Listed are 8 crystals of space group P4/nmm that contain tellurium together with their density and volume per atom. The numbers come from calculations with LDA, run in CP2K. The mean atomic mass column is derived from the formula and is not a computed property.

| crystal | density (g/cm³) | volume per atom (Å³) | mean atomic mass (u) |
|---|---|---|---|
| ZrSiTe | 6.674 | 20.479 | 82.30 |
| FeTe | 7.345 | 20.736 | 91.72 |
| ZrGeTe | 7.750 | 20.816 | 97.15 |
| ZrSnTe | 8.056 | 23.193 | 112.51 |
| As2Te | 6.318 | 24.305 | 92.48 |
| Sb2Te | 7.197 | 28.541 | 123.71 |
| Bi2Te | 9.928 | 30.417 | 181.85 |
| SnPbTe2 | 7.695 | 31.348 | 145.28 |

Looking down the table, you will see that a larger volume per atom mostly comes with a higher mean atomic mass, although not in every case. Compare ZrGeTe with As2Te. The mean atomic mass is 97.15 u for ZrGeTe and 92.48 u for As2Te, so ZrGeTe has the higher mean atomic mass. Even so, its volume per atom is smaller: 20.816 Å³ against 24.305 Å³. At 31.348 Å³, SnPbTe2 tops the table in volume per atom, while ZrSiTe sits at the bottom with 20.479 Å³. In ZrSiTe 20.479 Å³, ZrGeTe 20.816 Å³, ZrSnTe 23.193 Å³, a single element moves down its group from one entry to the next, and each step brings a rise in the volume per atom. The 3 crystals that contain zirconium have a mean volume per atom of 21.496 Å³. The others average 27.069 Å³.